Density of states near the Fermi level and work function of sheets that contain tantalum

For 15 sheets that contain tantalum, we calculated the density of states near the Fermi level and work function with optB88-vdW in CP2K 2026.2, and the results are gathered in the table below. Before these calculations, the structures were relaxed with a different method, PBE+D3(BJ).

```
crystal            form  DOS within 0.2 eV of the Fermi level (states/eV per atom)  work function (eV)
TaTe2      single layer                                                       0.69               3.870
HfTaSe4        2 layers                                                       0.39               4.987
ZrHfTaSe6      2 layers                                                       0.32               5.147
Ta2PdSe6   single layer                                                       0.13               5.153
Ta2PdSe5   single layer                                                       0.22               5.186
Zr3TaSe8       2 layers                                                       0.31               5.321
TaS2           3 layers                                                       0.55               5.346
ZrHfTaS6       2 layers                                                       0.32               5.513
TaMoSe4    single layer                                                       0.61               5.548
TaSe2          3 layers                                                       0.82               5.609
Zr2HfTaS8      2 layers                                                       0.34               5.625
TaNbPdS6   single layer                                                       0.17               5.732
LiTa2S4        2 layers                                                       0.38               5.991
TaWS4          2 layers                                                       0.42               6.073
Ta2WS6         2 layers                                                       0.55               6.188
```

The density of states near the Fermi level ranges from 0.13 states/eV per atom for Ta2PdSe6 up to 0.82 states/eV per atom for TaSe2. The work function does not follow the density of states near the Fermi level in any clear way across this table. The 3 crystals that contain palladium have a mean density of states near the Fermi level of 0.17 states/eV per atom, while the others have a mean of 0.47 states/eV per atom.